We calculated the formation energy, elastic constant C13 and elastic constant C44 of 7 crystals of two elements using MACE-MPA-0 as implemented in MACE. The table below collects the values.

| crystal | structure | formation energy (eV/atom) | C13 (GPa) | C44 (GPa) |
|---|---|---|---|---|
| FeCo4 | I4/mmm | 0.0290 | 158 | 125 |
| GaN | wurtzite | -0.5357 | 56 | 84 |
| AgAu | P4/mmm | -0.0561 | 92 | 37 |
| AuSn | NiAs type | -0.1816 | 56 | 16 |
| Al3Ag | P4/mmm | -0.0161 | 69 | 16 |
| Ge3As4 | P31c | 0.1067 | 24 | 13 |
| HgSe | wurtzite | -0.2125 | 26 | 11 |

The formation energies did not follow the elastic constants C13 in any evident way. The highest formation energy belonged to Ge3As4 (0.1067 eV/atom), the lowest to GaN (-0.5357 eV/atom).